Calculated minimum direct gap and mean nearest-neighbour distance of crystals that contain molybdenum

You'll find 8 crystals that contain molybdenum listed below together with their minimum direct gap and mean nearest-neighbour distance, each calculated with r2SCAN+rVV10 using VASP.

```
crystal	minimum direct gap (eV)	mean nearest-neighbour distance (Å)
MoO3 (Cmcm)	1.21	1.79
MoH3F3 (R3m)	3.44	1.79
MoF6 (Im-3m)	4.72	1.83
Mo4Se7S (Cm)	1.35	2.50
MoSi2 (P6_222)	0.69	2.55
Mo2TeSe3 (P3m1)	1.06	2.57
WMo2Te4Se2 (P3m1)	0.61	2.66
W3MoTe8 (P-6m2)	0.93	2.73
```

On the whole, crystals with a larger mean nearest-neighbour distance have a smaller minimum direct gap, though not without exceptions. There are exceptions, such as MoF6 compared with MoO3. The mean nearest-neighbour distance is larger for MoF6, at 1.83 Å rather than 1.79 Å, and yet the minimum direct gap is larger, at 4.72 eV rather than 1.21 eV.